Crystals with the rock-salt structure: lattice parameter a, band gap and elastic constant C11

For 10 crystals with the rock-salt structure we calculated the lattice parameter a, band gap and elastic constant C11 with rev-vdW-DF2, using CP2K 2026.2. The results are collected in the table below.

| crystal | a (Å) | band gap (eV) | C11 (GPa) |
|---|---|---|---|
| ZrN | 4.596 | 0.00 | 560.10 |
| InN | 4.719 | 0.00 | 264.18 |
| YP | 5.655 | 0.00 | 214.94 |
| YAs | 5.812 | 0.00 | 192.25 |
| YSb | 6.199 | 0.00 | 155.26 |
| CaTe | 6.358 | 1.47 | 91.56 |
| CsF | 6.047 | 5.24 | 51.62 |
| KH | 5.630 | 3.43 | 33.10 |
| RbH | 5.976 | 2.85 | 29.53 |
| CsH | 6.357 | 2.20 | 26.82 |

ZrN shows the highest elastic constant C11 (560.10 GPa) and CsH the lowest (26.82 GPa). The band gap broadly decreases as the elastic constant C11 increases across the table. CsF and CsH depart from this pattern: with 51.62 GPa against 26.82 GPa, CsF has the higher elastic constant C11, yet its band gap of 5.24 eV is larger than the 2.20 eV found for CsH. The mean elastic constant C11 is 29.82 GPa for the 3 crystals that contain hydrogen and 218.56 GPa for those that do not. The series KH 33.10 GPa, RbH 29.53 GPa, CsH 26.82 GPa differs only in one element, taken successively down a group, and the elastic constant C11 falls monotonically along it.